Crystals that contain oxygen: volume per atom and density

Calculations with MACE-MPA-0+D3(BJ) in MACE provided the volume per atom and density for the 10 crystals that contain oxygen in the following table. No calculation is needed for the mean atomic mass, which is determined by the formula.

```
crystal                    volume per atom (Å³)  density (g/cm³)  mean atomic mass (u)
Li3PO4 (Pmn2_1)                             9.7            2.471                 14.47
Al2CO (P-6m2)                              10.8            3.158                 20.49
TiGe2O6 (C2)                               15.3            3.487                 32.12
Ca2TiSnO6 (P4mm)                           12.6            4.518                 34.27
Sr2ZnB2O6 (C2/m)                           11.7            4.626                 32.57
Ga3InB4O12 (R32)                            9.6            4.833                 27.96
LaTiNO2 (Pmma)                             12.2            6.330                 46.56
AgNbO3 (cubic perovskite)                  12.9            6.412                 49.75
Ta3NbO10 (Pm)                              14.2            6.667                 56.84
HfCdO3 (R32)                               13.3            8.492                 67.78
```

- For density, the extremes are HfCdO3 with 8.492 g/cm³ and Li3PO4 with 2.471 g/cm³.
- There is a tendency for the density to be higher where the mean atomic mass is higher.
- One case against the tendency: Ca2TiSnO6, with a higher mean atomic mass than Ga3InB4O12 (34.27 u against 27.96 u), has a density of 4.518 g/cm³, which is lower than the 4.833 g/cm³ of Ga3InB4O12.
- Although its atoms are heavier, Ca2TiSnO6 is the less dense of the two because they take up more room, 12.6 Å³ per atom against 9.6 Å³ for Ga3InB4O12.